**Calculated surface energy and mean nearest-neighbour distance for films with (100) faces that contain nickel**

Below are the surface energy and mean nearest-neighbour distance of 16 films with (100) faces that contain nickel. None of these numbers are measured. They come from MACE-MPA-0 calculations done in MACE.

| crystal | crystal structure | film | surface energy (J/m²) | mean nearest-neighbour distance (Å) |
|---|---|---|---|---|
| VNi2(100) | Immm | 5.0 Å | 2.5 | 2.3958 |
| FeCoNi(100) | I4mm | 6.1 Å | 2.5 | 2.4195 |
| Ti2NiIrSi2(100) | Pmn2_1 | 5.6 Å | 2.4 | 2.4047 |
| Fe2Ni5(100) | C2/m | 5.0 Å | 2.3 | 2.3962 |
| FeNi3(100) | Pmmn | 6.0 Å | 2.1 | 2.4455 |
| NiPdSi2(100) | Pmn2_1 | 10.2 Å | 1.5 | 2.3347 |
| HfNiSi2(100) | Pmn2_1 | 5.7 Å | 1.5 | 2.4301 |
| Al2NiPt(100) | P2_1 | 14.2 Å | 1.4 | 2.4910 |
| CeNi2Ge2(100) | I4/mmm | 6.1 Å | 1.3 | 2.4738 |
| NiRuGe2(100) | P2_1 | 14.3 Å | 1.2 | 2.4427 |
| Al2Ni(100) | C2/m | 6.4 Å | 1.1 | 2.5368 |
| Ni2Au(100) | C2/m | 6.5 Å | 1.0 | 2.5399 |
| LaNiIrAs2(100) | P4/nmm | 6.5 Å | 0.9 | 2.5328 |
| BaNi2P2(100) | I4/mmm | 4.0 Å | 0.8 | 2.3989 |
| MgNiF4(100) | Cmmm | 6.6 Å | 0.7 | 1.9597 |
| Li2NiAuO4(100) | I-4m2 | 8.6 Å | 0.3 | 2.0529 |

Compare FeCoNi(100) with HfNiSi2(100): the mean nearest-neighbour distance is 2.4195 Å versus 2.4301 Å, nearly equal, but the surface energy is 2.5 J/m² versus 1.5 J/m². I could not see any consistent connection between the mean nearest-neighbour distances and the surface energies in this set.